## Calculated work function, surface energy and density of states near the Fermi level for films that contain silicon

The table below lists the work function, surface energy and density of states near the Fermi level of 6 films that contain silicon, all calculated with PBEsol in the unnamed plane-wave code.

```
crystal         crystal structure    film  work function (eV)  surface energy (J/m²)  DOS within 0.2 eV of the Fermi level (states/eV per atom)
Si2Ge3C(11-20)               P3m1   7.4 Å               4.638                    1.0                                                        0.2
NiSi2(311)               fluorite  19.5 Å               4.931                    1.5                                                        0.3
PtSi(110)                    Pnma   9.1 Å               4.851                    1.7                                                        0.3
ThOsSi3(100)                 I4mm   6.3 Å               4.172                    1.7                                                        0.4
BaPtSi3(100)                 I4mm   6.6 Å               3.724                    1.0                                                        0.5
TiSi(110)                    Pnma   6.3 Å               4.069                    2.1                                                        0.8
```

Of all the crystals in the table, TiSi(110) has the highest density of states near the Fermi level (0.8 states/eV per atom) and Si2Ge3C(11-20) the lowest (0.2 states/eV per atom). Crystals with a higher density of states near the Fermi level mostly have a smaller work function. One case that goes against this is NiSi2(311) compared with Si2Ge3C(11-20). With a density of states near the Fermi level of 0.3 states/eV per atom against 0.2 states/eV per atom, NiSi2(311) has the higher density of states near the Fermi level, but its work function of 4.931 eV is larger than the 4.638 eV of Si2Ge3C(11-20).